**Computed mean nearest-neighbour distance, elastic constant C13, elastic constant C11 and elastic constant C12 of crystals that contain copper**

The table below lists the mean nearest-neighbour distance, elastic constant C13, elastic constant C11 and elastic constant C12 of 11 crystals that contain copper. All values were calculated with MACE-MPA-0 in MACE 0.3.16.

| crystal | mean nearest-neighbour distance (Å) | C13 (GPa) | C11 (GPa) | C12 (GPa) |
|---|---|---|---|---|
| CuIr (P3m1) | 2.6013 | 138.6 | 411 | 187 |
| Co10NiCu (P3m1) | 2.4653 | 103.4 | 325 | 152 |
| Ta2Al3Cu (R-3m) | 2.6095 | 105.0 | 319 | 113 |
| CuRh (WC type) | 2.6477 | 106.6 | 317 | 167 |
| TaCu2 (P6/mmm) | 2.5248 | 130.5 | 309 | 136 |
| CoCu2Mo (P4mm) | 2.5624 | 130.9 | 236 | 102 |
| Al3CoCu (P3m1) | 2.4229 | 75.1 | 231 | 82 |
| Ga2CuAgO4 (P-6m2) | 1.9768 | 74.8 | 204 | 75 |
| LuCuO2 (R-3m) | 1.9374 | 92.8 | 198 | 72 |
| TiAlCu (I4mm) | 2.6057 | 102.8 | 178 | 96 |
| AlCu2AgTe4 (I-42m) | 2.6217 | 40.0 | 56 | 41 |

Broadly, the elastic constant C11 follows the elastic constant C12: a higher elastic constant C12 mostly goes with a higher elastic constant C11. Compare TiAlCu with Ga2CuAgO4: the elastic constant C12 of TiAlCu is higher (96 GPa against 75 GPa), while its elastic constant C11 is lower (178 GPa against 204 GPa). This runs against the tendency. The highest elastic constant C11 in the table belongs to CuIr (411 GPa). The lowest elastic constant C11 belongs to AlCu2AgTe4 (56 GPa).